We report the electron affinity and ionisation energy of 8 sheets that contain platinum. Every value results from a calculation with PBE0@PBE in GPAW. Before computing these values, we optimize the structures with PBE.

```json
[
  {"crystal": "ZrHfPtS6", "electron affinity (eV)": 4.34, "ionisation energy (eV)": 7.19},
  {"crystal": "PtSnSe4", "electron affinity (eV)": 4.24, "ionisation energy (eV)": 6.42},
  {"crystal": "Zr2PtSe3S3", "electron affinity (eV)": 4.21, "ionisation energy (eV)": 6.43},
  {"crystal": "ZrPtSe4", "electron affinity (eV)": 4.12, "ionisation energy (eV)": 6.27},
  {"crystal": "HfPt2S6", "electron affinity (eV)": 4.11, "ionisation energy (eV)": 7.19},
  {"crystal": "ZrHfPt2Se8", "electron affinity (eV)": 4.10, "ionisation energy (eV)": 6.27},
  {"crystal": "HfPtSe4", "electron affinity (eV)": 4.10, "ionisation energy (eV)": 6.27},
  {"crystal": "PtTe2", "electron affinity (eV)": 3.74, "ionisation energy (eV)": 5.37}
]
```

A larger electron affinity mostly goes with a higher ionisation energy in this set. One exception is PtSnSe4: its electron affinity is larger than that of HfPt2S6 (4.24 eV against 4.11 eV), yet its ionisation energy is lower (6.42 eV against 7.19 eV). For the 3 entries that contain sulfur, the average electron affinity comes to 4.22 eV, while the remaining entries average 4.06 eV.